For 15 crystals that contain copper, the transverse speed of sound, elastic constant C33, elastic constant C13 and elastic constant C44 were calculated with PET-OMat-S using UPET 0.3.1, and the results are collected in the following table.

| crystal | structure | transverse speed of sound (km/s) | C33 (GPa) | C13 (GPa) | C44 (GPa) |
|---|---|---|---|---|---|
| TaAlCu2 | P4mm | 2.4 | 151.3 | 133.4 | 107.8 |
| TiAlInCu | P4mm | 2.8 | 147.4 | 76.2 | 63.9 |
| Cu3Ru | R-3m | 2.7 | 276.2 | 97.8 | 58.9 |
| Ni2Cu7 | P-31m | 2.6 | 278.9 | 95.7 | 51.6 |
| CuIr | WC type | 2.3 | 337.3 | 124.1 | 48.5 |
| Mn2CoCuSb2 | R3m | 2.5 | 163.2 | 58.3 | 46.9 |
| NiCuSnBi | P3m1 | 1.9 | 126.5 | 60.1 | 42.6 |
| CoCuSi4 | R-3m | 2.8 | 179.3 | 102.0 | 41.9 |
| ZrTiCu | P4/nmm | 2.3 | 173.2 | 84.8 | 39.9 |
| Cu4GeTe5 | R-3m | 1.8 | 93.8 | 53.4 | 36.2 |
| InNi2Cu | P-6m2 | 2.3 | 216.6 | 70.1 | 34.1 |
| CuAuSn2 | P-6m2 | 1.6 | 130.5 | 51.1 | 28.4 |
| Ga2Cu | P4/mmm | 1.7 | 98.9 | 68.7 | 19.1 |
| CuAuSb2 | P-3m1 | 1.4 | 125.9 | 56.7 | 18.9 |
| CdCuS2 | P3m1 | 1.8 | 115.9 | 46.3 | 10.8 |

A higher elastic constant C44 usually goes together with a higher transverse speed of sound in this table. A case that does not fit is that of TaAlCu2 and CoCuSi4. The elastic constant C44 is 107.8 GPa for TaAlCu2 and 41.9 GPa for CoCuSi4, and the transverse speed of sound is 2.4 km/s and 2.8 km/s, so the crystal with the higher elastic constant C44 here has the lower transverse speed of sound. Little separates NiCuSnBi and CoCuSi4 in elastic constant C44 (42.6 GPa and 41.9 GPa), but their transverse speed of sound clearly differs, at 1.9 km/s and 2.8 km/s respectively.